The table below lists 11 crystals that contain indium with their formation energy, density of states near the Fermi level and volume per atom, all calculated with PBE in Quantum ESPRESSO 7.5.

```
crystal                formation energy (eV/atom)  DOS within 0.2 eV of the Fermi level (states/eV per atom)  volume per atom (Å³)
AlIn3 (P4/mmm)                             0.0945                                                      0.481                  24.9
GaInP2 (P4/mmm)                            0.1922                                                      0.334                  20.7
Mg5In (R32)                               −0.0418                                                      0.422                  23.0
InAuO (P4/mmm)                             0.0327                                                      0.316                  18.2
In2Ni2Bi (P3m1)                           −0.0187                                                      0.551                  20.1
InSe (NiAs type)                          −0.4068                                                      0.372                  26.2
InNiCu (P6_3/mmc)                          0.0339                                                      0.480                  14.6
Ti2InS3 (P-3m1)                           −1.1057                                                      0.574                  19.5
ScInSn (half-Heusler)                      0.0365                                                      1.046                  27.7
In2NiCu2Ag (P-6m2)                         0.1006                                                      0.327                  16.3
In2CdGe2 (I4_1/amd)                        0.2087                                                      0.448                  25.4
```

In this table, the density of states near the Fermi level and the formation energy show no clear relation to each other. Among these crystals, In2CdGe2 has the highest formation energy, at 0.2087 eV/atom, and Ti2InS3 the lowest formation energy, at −1.1057 eV/atom. We should remember that volumes from PBE tend to be slightly too large, which makes the densities slightly too low.